Values: change in volume per atom, distance to the site's neighbours and maximum gap near the Fermi level of 6 tin-doped crystals that contain phosphorus, obtained from PBEsol calculations run in Quantum ESPRESSO 7.5.

| crystal | crystal structure | defect | change in volume (%) | mean distance to neighbours (Å) | max. gap near the Fermi level (eV) |
|---|---|---|---|---|---|
| NbPO5 | P4/nmm | Sn-doped, cell of 28 atoms | -0.1 | 2.0375 | 3.1 |
| Al2GaAsP2 | Imm2 | Sn-doped, cell of 30 atoms | 1.2 | 2.5631 | 1.3 |
| Al2In3P5 | R3m | Sn-doped, cell of 30 atoms | 1.7 | 2.6267 | 0.7 |
| Al3Ga3As4P2 | P3m1 | Sn-doped, cell of 36 atoms | 1.8 | 2.5918 | 0.8 |
| Al2GaP3 | C222 | Sn-doped, cell of 24 atoms | 1.9 | 2.5364 | 1.4 |
| AlGeP | P3m1 | Sn-doped, cell of 24 atoms | 2.0 | 2.5624 | 0.3 |

The distance to the site's neighbours mostly falls as the maximum gap near the Fermi level rises: a larger maximum gap near the Fermi level tends to come with a smaller distance to the site's neighbours. Sn-doped Al3Ga3As4P2 goes against this: its maximum gap near the Fermi level is larger than that of Sn-doped AlGeP (0.8 eV against 0.3 eV), yet its distance to the site's neighbours is larger (2.5918 Å against 2.5624 Å). The largest maximum gap near the Fermi level belongs to Sn-doped NbPO5 (3.1 eV), the smallest to Sn-doped AlGeP (0.3 eV).